**A survey of band gap, effective electron mass, formation energy and mean nearest-neighbour distance in crystals of space group R-3c**

The table below lists the calculated band gap, effective electron mass, formation energy and mean nearest-neighbour distance of 15 crystals of space group R-3c, obtained with PBE in the unnamed code.

```
crystal  band gap (eV)  electron mass (mₑ)  formation energy (eV/atom)  mean nearest-neighbour distance (Å)
Co2O3             0.47                 3.4                       −1.04                               1.8996
Rh2O3             0.57                 2.6                       −0.67                               2.0498
LiBiO3            0.57                 0.5                       −1.18                               1.9671
GaInO3            1.24                 0.2                       −1.56                               2.0229
ScBS3             1.35                 0.9                       −1.07                               1.9788
LuInO3            1.44                 0.3                       −2.37                               2.0848
ScInO3            1.92                 0.3                       −2.40                               2.0720
AlInO3            2.00                 0.3                       −2.16                               1.9634
GaBiO3            2.41                 0.5                       −1.41                               2.0778
LuScO3            3.08                 0.6                       −3.29                               2.0211
LuYO3             3.13                 0.5                       −3.36                               2.1729
ScGaO3            3.13                 0.4                       −2.56                               1.8821
LaGaO3            3.36                 0.5                       −2.64                               2.0855
YGaO3             3.76                 0.5                       −2.62                               2.0367
ScAlO3            3.96                 2.1                       −3.15                               1.9294
```

There is a general trend for the formation energy to be lower where the band gap is larger. Not every crystal follows this pattern. Compare GaBiO3 and LuInO3, whose band gap values are 2.41 eV and 1.44 eV, respectively. Although the band gap of GaBiO3 is larger, its formation energy (−1.41 eV/atom) is higher than that of LuInO3 (−2.37 eV/atom). Likewise, the band gap of YGaO3 (3.76 eV) is larger than that of LuScO3 (3.08 eV), even though the formation energy of YGaO3 is higher: −2.62 eV/atom against −3.29 eV/atom.